# Outward shift of the neighbours, maximum gap near the Fermi level and maximum shift of a host atom across cadmium vacancies

Each row is one of 9 cadmium vacancies. The columns give outward shift of the neighbours, maximum gap near the Fermi level and maximum shift of a host atom. Every value was calculated with PBEsol, using VASP 6.6.1.

| crystal | crystal structure | defect | mean outward shift of neighbours (Å) | max. gap near the Fermi level (eV) | max. shift of a host atom (Å) |
|---|---|---|---|---|---|
| Cd4Hg2Se3S3 | Cm | Cd vacancy (site 4 of 4), cell of 23 atoms | −0.2 | 0.38 | 0.252 |
| Cd5HgS6 | Pm | Cd vacancy (site 3 of 5), cell of 23 atoms | −0.1 | 0.87 | 0.204 |
| Cd2SeS | P3m1 | Cd vacancy (next to 3 S and 1 Se), cell of 35 atoms | −0.1 | 0.90 | 0.289 |
| Zn3Cd3Se2S4 | P3m1 | Cd vacancy (site 3 of 3), cell of 35 atoms | −0.2 | 0.96 | 0.303 |
| MgZnCd3Te5 | Cm | Cd vacancy (site 2 of 3), cell of 29 atoms | −0.3 | 1.06 | 0.337 |
| Zn2CdSeS2 | I-4m2 | Cd vacancy, cell of 29 atoms | −0.2 | 1.42 | 0.171 |
| MgCdSn2O6 | R3 | Cd vacancy, cell of 39 atoms | 0.1 | 1.86 | 0.171 |
| Mg2ZnCdO4 | R-3m | Cd vacancy, cell of 31 atoms | 0.1 | 2.09 | 0.101 |
| TiCd2SnO6 | R3 | Cd vacancy (site 1 of 2), cell of 39 atoms | 0.1 | 2.27 | 0.152 |

For maximum gap near the Fermi level, the Cd vacancy in TiCd2SnO6 leads with 2.27 eV. The Cd vacancy in Cd4Hg2Se3S3 comes last with 0.38 eV. Sorting by maximum shift of a host atom roughly reverses the order by maximum gap near the Fermi level. The crystals with a larger maximum shift of a host atom mostly show a smaller maximum gap near the Fermi level. Not every pair fits. For the Cd vacancy in MgZnCd3Te5, the maximum shift of a host atom is 0.337 Å, larger than the 0.252 Å of the Cd vacancy in Cd4Hg2Se3S3. Its maximum gap near the Fermi level of 1.06 eV is larger than the 0.38 eV of the Cd vacancy in Cd4Hg2Se3S3. One more case is the Cd vacancy in Zn3Cd3Se2S4 against the Cd vacancy in Cd5HgS6. For maximum shift of a host atom, the Cd vacancy in Zn3Cd3Se2S4 has 0.303 Å and the Cd vacancy in Cd5HgS6 has 0.204 Å. For maximum gap near the Fermi level, the Cd vacancy in Zn3Cd3Se2S4 has 0.96 eV and the Cd vacancy in Cd5HgS6 has 0.87 eV. The Cd vacancy in Zn3Cd3Se2S4 thus combines the larger maximum shift of a host atom with the larger maximum gap near the Fermi level.